# Calculated band gaps of crystals that contain oxygen

Calculations with GLLB-SC in GPAW provided the band gaps of 19 crystals that contain oxygen, which are presented in the following table. Prior to these calculations, all structures were relaxed with r2SCAN. Unlike the other columns, the mean atomic mass is not a result of the calculations but is obtained from the formula of each crystal.

| crystal | band gap (eV) | mean atomic mass (u) |
|---|---|---|
| KCaCO3F (P-6m2) | 8.74 | 22.6 |
| Na2GeO3 (Cmc2_1) | 6.55 | 27.8 |
| Nb2O5 (Pbam) | 4.90 | 38.0 |
| Sr2ZrO4 (I4/mmm) | 6.23 | 47.2 |
| Na2ZnSiO4 (Pc) | 6.61 | 25.4 |
| WMo2TeO12 (P4) | 2.15 | 43.5 |
| ZrHf2TiO8 (Immm) | 4.87 | 52.0 |
| GeO2 (P6_222) | 6.19 | 34.9 |
| Ba3ZrTi2O9 (Pmm2) | 4.25 | 49.5 |
| Hf2SnPbO6 (Amm2) | 4.16 | 77.9 |
| MgSiO3 (R-3) | 9.97 | 20.1 |
| CuAuRe2O8 (I-4) | 1.95 | 63.4 |
| BaAlBO3F2 (P-62c) | 10.63 | 32.6 |
| AgReO4 (I4_1/a) | 3.76 | 59.7 |
| BaSrTi2O6 (P4/mmm) | 3.81 | 41.7 |
| B2O3 (P3_121) | 10.94 | 13.9 |
| Ti3GeO8 (Pm) | 5.27 | 28.7 |
| ZrHfTiPb3O9 (P3m1) | 4.62 | 72.2 |
| ZrHf3O8 (P-4m2) | 7.56 | 62.9 |

An inverse relation between band gap and mean atomic mass is apparent. Crystals whose band gap is larger generally have a lower mean atomic mass, though not in every case. One departure from the trend concerns ZrHf3O8 and Nb2O5. With 7.56 eV against 4.90 eV, ZrHf3O8 has the larger band gap, but its mean atomic mass (62.9 u) is higher than that of Nb2O5 (38.0 u). Among the crystals in the table, B2O3 has the largest band gap, at 10.94 eV, and CuAuRe2O8 has the smallest band gap, at 1.95 eV.